### A survey of crystals that contain niobium: computed Debye temperature, Poisson's ratio and density

For 12 crystals that contain niobium, the Debye temperature, Poisson's ratio and density listed in the table are results of calculations carried out with VASP 6.6.1 at the PBEsol level.

| crystal | elastic Debye temperature (K) | Poisson's ratio | density (g/cm³) |
|---|---|---|---|
| NaLiNb2O6 (C2/c) | 362.3 | 0.3557 | 3.96 |
| NaNbO3 (cubic perovskite) | 709.6 | 0.2647 | 4.44 |
| CsNbO3 (P4mm) | 314.0 | 0.3045 | 5.15 |
| Sr2ScNbO6 (Fm-3m) | 605.9 | 0.2532 | 5.18 |
| NbInS2O2 (P2_1) | 352.1 | 0.2764 | 5.34 |
| K2TaNbO6 (Fm-3m) | 650.5 | 0.2401 | 5.86 |
| NbMoSi4 (Cmmm) | 706.6 | 0.1832 | 6.01 |
| Ba2NbSnO6 (Fm-3m) | 424.9 | 0.2982 | 6.56 |
| Nb2AlN (P6_3/mmc) | 575.4 | 0.2589 | 6.86 |
| TaNbP2 (Pc) | 490.8 | 0.2566 | 8.99 |
| HfNbMo2N4 (P3m1) | 575.5 | 0.3072 | 10.42 |
| Ta2NbN3 (Amm2) | 655.9 | 0.2173 | 12.91 |

The Debye temperature spans the range from 314.0 K for CsNbO3 to 709.6 K for NaNbO3. On the whole, the Poisson's ratio and the Debye temperature move in opposite directions: where the Poisson's ratio is higher, the Debye temperature is usually lower. One departure from the trend concerns NaNbO3 and Sr2ScNbO6. Although the Poisson's ratio of NaNbO3 is higher, at 0.2647 compared with 0.2532, its Debye temperature is higher, 709.6 K against 605.9 K. Likewise, HfNbMo2N4 has a higher Poisson's ratio than NbInS2O2, with 0.3072 against 0.2764, but its Debye temperature of 575.5 K is nonetheless higher than that of NbInS2O2, which is 352.1 K. CsNbO3 and HfNbMo2N4 have nearly the same Poisson's ratio, 0.3045 and 0.3072, but clearly different Debye temperatures, 314.0 K and 575.5 K.